Calculations with vdW-DF-C09 in SIESTA 5.4.2 yielded the volume per atom, density, density of states near the Fermi level and Young's modulus of 6 elemental crystals, which are listed below.

| crystal | volume per atom (Å³) | density (g/cm³) | DOS within 0.2 eV of the Fermi level (states/eV per atom) | Young's modulus (GPa) |
|---|---|---|---|---|
| Al (fcc) | 16.62 | 2.70 | 0.39 | 87 |
| Fe (bcc) | 10.93 | 8.48 | 0.94 | 236 |
| Co (fcc) | 10.44 | 9.37 | 1.16 | 304 |
| Mo (bcc) | 15.46 | 10.30 | 0.63 | 340 |
| Ag (fcc) | 16.80 | 10.66 | 0.26 | 91 |
| Ir (fcc) | 14.18 | 22.50 | 0.93 | 565 |

The highest density of states near the Fermi level in the table is that of Co, at 1.16 states/eV per atom, whereas Ag, at 0.26 states/eV per atom, has the lowest. In this set, the crystal ranked first by density of states near the Fermi level is ranked last by volume per atom, and the reversal holds throughout. For Fe and Ir, the density of states near the Fermi level is almost equal (0.94 states/eV per atom and 0.93 states/eV per atom), but the volume per atom is 10.93 Å³ and 14.18 Å³, respectively.